Electron affinity, ionisation energy and band gap computed for films with (010) faces

For this table I ran VASP with revTPSS on 10 films with (010) faces and took their electron affinity, ionisation energy and band gap from the output. I should mention that the geometries were relaxed beforehand with r2SCAN.

| crystal | crystal structure | film | electron affinity (eV) | ionisation energy (eV) | band gap (eV) |
|---|---|---|---|---|---|
| V2O5(010) | Pmmn | 17.5 Å | 5.5 | 6.584 | 1.070 |
| PbTe(010) | NiAs type | 11.6 Å | 4.3 | 4.736 | 0.462 |
| Al4GaSb5(010) | Imm2 | 10.9 Å | 4.2 | 4.801 | 0.557 |
| In3Sb2As(010) | Imm2 | 13.5 Å | 4.2 | 4.608 | 0.411 |
| PbSO3(010) | P2_1/m | 8.0 Å | 3.2 | 5.972 | 2.725 |
| ZrHfO4(010) | Pc | 5.2 Å | 3.1 | 7.275 | 4.196 |
| PbF2(010) | Pnma | 7.7 Å | 2.0 | 6.523 | 4.561 |
| Y2Si2O7(010) | P2_1/c | 16.2 Å | 1.9 | 6.407 | 4.462 |
| KClO3(010) | P2_1/m | 11.2 Å | 1.2 | 6.724 | 5.559 |
| ScTaO4(010) | P-1 | 5.1 Å | 1.1 | 3.749 | 2.689 |

The band gap ranges from 0.411 eV for In3Sb2As(010) up to 5.559 eV for KClO3(010). I see a general trend: a larger electron affinity usually comes with a smaller band gap. One case that goes against this is PbF2(010) and ScTaO4(010): PbF2(010) has the larger electron affinity of the two (2.0 eV against 1.1 eV), yet its band gap of 4.561 eV is larger than the 2.689 eV of ScTaO4(010). V2O5(010) and In3Sb2As(010) likewise do not fit. Although the electron affinity of V2O5(010) is larger (5.5 eV versus 4.2 eV), V2O5(010) has a band gap of 1.070 eV, which is larger than the 0.411 eV I got for In3Sb2As(010). I averaged the band gap separately: 3.450 eV for the 6 crystals that contain oxygen, and 1.498 eV for the rest.